Table of defect formation energy and density of states near the Fermi level for niobium vacancies in crystals that contain nitrogen

The defect formation energy and density of states near the Fermi level given here for 9 niobium vacancies in crystals that contain nitrogen are results of PBE calculations carried out with CP2K.

```
crystal	crystal structure	defect	defect formation energy (eV)	DOS within 0.4 eV of the Fermi level (states/eV per atom)
Nb2N	P-31m	Nb vacancy, cell of 26 atoms	1.5	0.438
Ti2NbN3	Immm	Nb vacancy, cell of 29 atoms	1.4	0.400
Nb5CN4	I4/m	Nb vacancy (next to 1 C and 5 N), cell of 29 atoms	0.9	0.350
TiNbCN	R3m	Nb vacancy, cell of 27 atoms	3.3	0.295
TaNbCN	P-6	Nb vacancy (3-fold site), cell of 35 atoms	4.3	0.292
ZrHf3Nb2N6	P3m1	Nb vacancy (site 1 of 2), cell of 35 atoms	0.4	0.272
NbN	NiAs type	Nb vacancy, cell of 35 atoms	-0.4	0.268
Nb2WCN2	P3m1	Nb vacancy (next to 3 C and 3 N), cell of 23 atoms	4.2	0.224
Ta2NbN3	P-6	Nb vacancy, cell of 35 atoms	3.8	0.200
```

The highest defect formation energy in the table is found for the Nb vacancy in TaNbCN (4.3 eV), the lowest for the Nb vacancy in NbN (−0.4 eV). No systematic connection between the density of states near the Fermi level and the defect formation energy can be made out from the values listed.